Here you find 8 films that contain strontium. For each of them, the maximum atomic spin moment and density of states near the Fermi level were calculated with PBEsol in VASP, and the table shows the results.

| crystal | crystal structure | film | max. spin moment of an atom (μB) | DOS within 0.2 eV of the Fermi level (states/eV per atom) |
|---|---|---|---|---|
| SrMn2As2(11-20) | P-3m1 | 7.9 Å | 2.97 | 0.67 |
| Sr2CrO4(001) | I4/mmm | 12.5 Å | 1.76 | 0.40 |
| Sr2CoCu2S2O2(100) | I4/mmm | 7.6 Å | 2.17 | 0.43 |
| SrNiO2(001) | Cmcm | 3.7 Å | 0.70 | 0.75 |
| SrMn2P2(11-20) | P-3m1 | 3.8 Å | 2.83 | 0.66 |
| SrCo2As2(101) | I4/mmm | 7.4 Å | 0.00 | 0.56 |
| Sr2NbRuO6(100) | I4/m | 11.1 Å | 0.86 | 0.32 |
| BaSrVO4(001) | – | 13 Å, Ba at the surface | 0.71 | 0.32 |

SrNiO2(001) (maximum atomic spin moment 0.70 μB, density of states near the Fermi level 0.75 states/eV per atom) and BaSrVO4(001) (maximum atomic spin moment 0.71 μB, density of states near the Fermi level 0.32 states/eV per atom) show that two crystals with nearly equal maximum atomic spin moment can differ clearly in density of states near the Fermi level. In this table, the maximum atomic spin moment and the density of states near the Fermi level show no clear relation.